# Computed band gap and effective electron mass of crystals that contain lithium

The band gap and effective electron mass given here for 12 crystals that contain lithium were obtained by calculation, using r2SCAN as implemented in VASP. Before these calculations, all structures were relaxed with a different method, PBEsol. The mean atomic mass depends only on the formula and is listed for reference, not as a calculated result. The calculations say nothing about whether all of these crystals can be made, and a few of them exist only on paper.

```
crystal,structure,band gap (eV),electron mass (mₑ),mean atomic mass (u)
LiInTe2,P3m1,0.356,0.108,94
KLiBi2O6,R32,0.368,0.968,56
LiSbTeO,R3m,0.911,0.303,68
Na2Li2TeO,R3m,1.596,0.334,34
LiBiO3,R-3,1.649,0.390,53
LiSbSO,R3m,1.713,0.510,44
Li3SbO4,I4/mmm,2.456,0.623,26
NaLi2N3O6,Imm2,2.475,3.604,15
CsLi3Br4,Pm-3m,3.729,0.405,59
NaLiTa2Ge2O10,C2,3.967,0.685,44
Li2SiSnCO7,P2_1/m,3.995,0.613,24
NaLiCl2,P4/mmm,6.500,0.438,25
```

NaLiCl2 has the largest band gap in this set, 6.500 eV, while LiInTe2 has the smallest, 0.356 eV. There is a tendency, with some exceptions, for the band gap to be smaller in crystals where the mean atomic mass is higher.

Not every pair follows the trend. CsLi3Br4, whose mean atomic mass is higher than that of Na2Li2TeO (59 u versus 34 u), has a band gap of 3.729 eV, which is larger than the 1.596 eV found for Na2Li2TeO. Likewise, NaLiTa2Ge2O10 has a higher mean atomic mass than Li3SbO4 (44 u and 26 u), yet the band gap of NaLiTa2Ge2O10 (3.967 eV) is larger than the band gap of Li3SbO4 (2.456 eV). Among the crystals, 3 contain tellurium. Their mean band gap is 0.954 eV, compared with 2.984 eV for the others.